# Comparison of point defects in crystals that contain chromium by calculated defect formation energy, maximum gap near the Fermi level and maximum atomic spin moment

For 11 point defects in crystals that contain chromium, the defect formation energy, maximum gap near the Fermi level and maximum atomic spin moment were calculated with PBE using VASP 6.6.1, and the results are given in the table.

| crystal | crystal structure | defect | defect formation energy (eV) | max. gap near the Fermi level (eV) | max. spin moment of an atom (μB) |
|---|---|---|---|---|---|
| MgCr2O4 | I4_1/amd | Mg vacancy, cell of 27 atoms | 5.1 | 1.477 | 2.64 |
| NaCrSe2 | R-3m | Li interstitial, cell of 29 atoms | 0.2 | 0.742 | 3.13 |
| KCrP2S7 | C2 | S interstitial, cell of 34 atoms | 0.8 | 1.098 | 2.79 |
| NaLiCr2O4 | P-1 | Cr vacancy, cell of 31 atoms | 3.7 | 0.851 | 2.69 |
| ScCrO3 | R3c | Sc-on-Cr antisite, cell of 40 atoms | -3.6 | 1.445 | 2.78 |
| K3NaCr2O8 | P-3m1 | Cr vacancy, cell of 27 atoms | 14.5 | 1.741 | 1.35 |
| Cr4AlCuS8 | F-43m | C interstitial, cell of 29 atoms | 3.5 | 0.327 | 2.90 |
| LiCrSeS | R3m | S-on-Se antisite, cell of 28 atoms | -0.3 | 0.991 | 2.96 |
| ZnCr2O4 | I4_1/amd | O vacancy, cell of 27 atoms | 4.5 | 0.825 | 2.79 |
| CrAuS2 | R-3m | Au vacancy, cell of 27 atoms | 0.6 | 0.753 | 2.83 |
| KCrS2 | R-3m | S vacancy, cell of 27 atoms | 3.1 | 0.638 | 3.27 |

The largest maximum gap near the Fermi level in the table is found for the Cr vacancy in K3NaCr2O8 (1.741 eV), and the smallest maximum gap near the Fermi level for the C interstitial in Cr4AlCuS8 (0.327 eV). Across the table, a larger maximum gap near the Fermi level mostly coincides with a smaller maximum atomic spin moment. One deviation is seen for the Li interstitial in NaCrSe2 compared with the C interstitial in Cr4AlCuS8: the maximum gap near the Fermi level is larger for the Li interstitial in NaCrSe2 (0.742 eV) than for the C interstitial in Cr4AlCuS8 (0.327 eV), whereas the maximum atomic spin moment of the Li interstitial in NaCrSe2 (3.13 μB) is larger than that of the C interstitial in Cr4AlCuS8 (2.90 μB). For the remaining crystals the mean maximum gap near the Fermi level is 0.758 eV, whereas for the 5 crystals that contain oxygen it is 1.268 eV. The defect energies are stated for neutral defects, with atoms exchanged with the pure elements.